## Films that contain chlorine and their calculated ionisation energy, electron affinity and minimum direct gap

Using GPAW with HSE06@PBE, the ionisation energy, electron affinity and minimum direct gap were calculated for 18 films that contain chlorine, and the results are collected below. The structures used here are those obtained from an earlier relaxation with r2SCAN.

| crystal | crystal structure | film | ionisation energy (eV) | electron affinity (eV) | minimum direct gap (eV) |
|---|---|---|---|---|---|
| BaCl2(010) | Pnma | 4.7 Å | 8.8 | 1.71 | 7.15 |
| SrCl2(100) | Pnnm | 9.9 Å | 8.5 | 2.11 | 6.37 |
| CaClF(11-20) | P6_3/mmc | 7.9 Å | 8.2 | 1.31 | 6.90 |
| CdHClO(11-20) | P6_3mc | 9.1 Å | 8.2 | 3.75 | 4.46 |
| PbCl2(010) | Pnma | 6.7 Å | 8.0 | 4.24 | 3.73 |
| Cs2NaInCl6(110) | Fm-3m | 11.1 Å | 7.8 | 3.51 | 4.34 |
| CaBrCl(110) | P2/m | 14.2 Å | 7.8 | 1.90 | 5.89 |
| Cs2SnCl6(111) | Fm-3m | 17.9 Å | 7.8 | 3.65 | 4.14 |
| KClO3(11-20) | R3m | 17.1 Å | 7.4 | 0.76 | 6.87 |
| CsClO3(11-20) | R3m | 6.3 Å | 7.3 | 0.82 | 6.79 |
| KCl(110) | rock salt | 11.0 Å | 6.8 | 1.19 | 5.59 |
| AgCl(001) | rock salt | 16.3 Å | 6.6 | 4.17 | 3.78 |
| Rb2TeCl6(111) | Fm-3m | 12.2 Å | 6.6 | 3.20 | 3.56 |
| Li2HCl(11-20) | R-3m | 15.0 Å | 6.2 | 1.55 | 4.84 |
| CsGeCl3(11-20) | R3m | 11.6 Å | 6.2 | 2.60 | 3.63 |
| YTeCl(11-20) | P6_3mc | 8.5 Å | 5.8 | 3.01 | 2.94 |
| InCl(100) | Cmcm | 6.4 Å | 5.7 | 3.22 | 2.59 |
| Mg2PCl(11-20) | P-6m2 | 13.4 Å | 5.4 | 3.12 | 2.37 |

In terms of minimum direct gap, BaCl2(010) (7.15 eV) and Mg2PCl(11-20) (2.37 eV) mark the two ends of the range. Crystals with a higher ionisation energy tend to have a larger minimum direct gap as well. The tendency does not hold for PbCl2(010) and KCl(110). Although PbCl2(010) has a higher ionisation energy (8.0 eV, against 6.8 eV for KCl(110)), its minimum direct gap of 3.73 eV is smaller than the 5.59 eV of KCl(110). The 3 crystals that contain oxygen have a mean minimum direct gap of 6.04 eV, compared with 4.52 eV for the rest.